# Crystals of space group Cm: minimum direct gap and mean nearest-neighbour distance

Below are minimum direct gap and mean nearest-neighbour distance of 13 crystals of space group Cm, calculated with PBEsol using VASP. The mean atomic mass is not a calculated result. It follows from the formula.

| crystal | minimum direct gap (eV) | mean atomic mass (u) | mean nearest-neighbour distance (Å) |
|---|---|---|---|
| ZnCd5TeSe5 | 0.37 | 95.8 | 2.587 |
| Zn3HgTe2SeS | 0.38 | 95.4 | 2.470 |
| Al2B4Sb2As3P | 0.49 | 49.7 | 2.168 |
| ZnPb4SeS4 | 1.09 | 110.1 | 2.607 |
| Sc4AsN3 | 1.39 | 37.1 | 2.153 |
| Sc4Ga3N7 | 1.48 | 34.8 | 2.119 |
| In2GeSnO7 | 1.74 | 48.5 | 1.892 |
| Al3Ga3InN7 | 1.77 | 35.9 | 1.921 |
| AlInS3 | 1.80 | 47.6 | 2.376 |
| MgVPO6 | 2.18 | 22.5 | 1.654 |
| Y2Al3BN6 | 2.25 | 29.5 | 1.839 |
| YSc2InO6 | 3.31 | 39.0 | 2.071 |
| La3YO6 | 3.92 | 60.2 | 2.326 |

Crystals with a higher mean atomic mass mostly have a larger mean nearest-neighbour distance as well. In2GeSnO7 and Sc4AsN3 go against this: In2GeSnO7 has the higher mean atomic mass of the two (48.5 u against 37.1 u), yet its mean nearest-neighbour distance is smaller, 1.892 Å against 2.153 Å. The tendency also fails for Al2B4Sb2As3P and AlInS3. Although Al2B4Sb2As3P has the higher mean atomic mass of the two (49.7 u versus 47.6 u), its mean nearest-neighbour distance is smaller: 2.168 Å against 2.376 Å. ZnPb4SeS4 and MgVPO6 mark the two ends of the range in mean nearest-neighbour distance, with 2.607 Å and 1.654 Å.